# A survey of crystals that contain iron: computed degree of spin polarisation near the Fermi level, density of states near the Fermi level and net spin moment per atom

Gathered in the table are 8 crystals that contain iron, together with their degree of spin polarisation near the Fermi level, density of states near the Fermi level and net spin moment per atom as calculated with SIESTA using LDA. The crystal structures used here had previously been relaxed with PBE. Only the mean atomic mass is independent of the calculations, being determined by the formula alone.

| crystal | structure | degree of spin polarisation (%) | mean atomic mass (u) | DOS within 0.2 eV of the Fermi level (states/eV per atom) | net moment per atom (μB) |
|---|---|---|---|---|---|
| MnFe3Co2 | P4/mmm | 8 | 56.7 | 1.036 | 1.98 |
| Fe2CoNi3Pd2 | Pmm2 | 63 | 69.9 | 0.794 | 1.27 |
| FeCo3Ni3Pd | P4mm | 69 | 64.4 | 1.216 | 1.24 |
| FeCo3 | C2/m | 56 | 58.2 | 1.038 | 1.81 |
| Fe2Ni | CdI2 type | 51 | 56.8 | 1.039 | 1.88 |
| FePd3 | C2/m | 63 | 93.8 | 0.987 | 1.01 |
| Fe4Co3 | R-3m | 34 | 57.2 | 1.367 | 2.03 |
| FeNi2O3 | P-3m1 | 41 | 36.9 | 1.259 | 1.11 |

FePd3 has the smallest net spin moment per atom in the table, 1.01 μB, whereas that of Fe4Co3, 2.03 μB, is the largest. The data suggest that the degree of spin polarisation near the Fermi level is generally lower in crystals whose net spin moment per atom is larger. A counterexample is provided by Fe2CoNi3Pd2, whose net spin moment per atom is larger than that of FeNi2O3 (1.27 μB against 1.11 μB) while its degree of spin polarisation near the Fermi level is higher (63 % against 41 %). The 3 crystals that contain palladium have a mean net spin moment per atom of 1.17 μB, compared with 1.76 μB for the remainder.